Results for crystals of two elements: volume per atom, formation energy and density

Here the calculated volume per atom, formation energy and density are shown for 14 crystals of two elements. The values come from SOGGA calculations carried out in VASP. No calculation is involved in the mean atomic mass, which is obtained from the formula.

| crystal | volume per atom (Å³) | formation energy (eV/atom) | mean atomic mass (u) | density (g/cm³) |
|---|---|---|---|---|
| In2Pt (antifluorite) | 21.34 | -0.4569 | 141.57 | 11.0 |
| MnSe (NiAs type) | 16.87 | -0.2736 | 66.95 | 6.6 |
| Nb3Ru (Fm-3m) | 16.10 | -0.2080 | 94.95 | 9.8 |
| Nb3Ni (Pm-3n) | 15.79 | -0.0727 | 84.35 | 8.9 |
| ZrPt8 (I4/mmm) | 15.24 | -0.5065 | 183.54 | 20.0 |
| TaPt5 (C2/m) | 15.10 | -0.5395 | 192.73 | 21.2 |
| Ti3Si2 (P4/mbm) | 14.73 | -0.8925 | 39.95 | 4.5 |
| CuPt8 (I4/mmm) | 14.47 | -0.0444 | 180.47 | 20.7 |
| LiPt8 (I4/mmm) | 14.38 | -0.1546 | 174.18 | 20.1 |
| TiIr3 (Cu3Au type) | 13.97 | -0.7245 | 156.13 | 18.6 |
| TaCu5 (C2/m) | 12.42 | 0.1036 | 83.11 | 11.1 |
| Nb3B2 (P4/mbm) | 12.33 | -0.7380 | 60.07 | 8.1 |
| TaCo5 (C2/m) | 11.22 | -0.0801 | 79.27 | 11.7 |
| SeO3 (R-3c) | 9.65 | -0.3329 | 31.74 | 5.5 |

The mean atomic mass mostly follows the density, so that a higher density tends to come with a higher mean atomic mass. One exception is TaCo5 compared with Nb3Ru: its density is higher, 11.7 g/cm³ against 9.8 g/cm³, but its mean atomic mass of 79.27 u is lower than the 94.95 u of Nb3Ru. The atoms of Nb3Ru are heavier than those of TaCo5, yet Nb3Ru is less dense. The reason is the volume per atom, which is 16.10 Å³ for Nb3Ru and 11.22 Å³ for TaCo5. Since density is the mean atomic mass divided by this volume, the extra room outweighs the heavier atoms. The 5 crystals that contain platinum have a mean density of 18.6 g/cm³, against 9.4 g/cm³ for the rest. The highest density in the table belongs to TaPt5 (21.2 g/cm³), and the lowest to Ti3Si2 (4.5 g/cm³).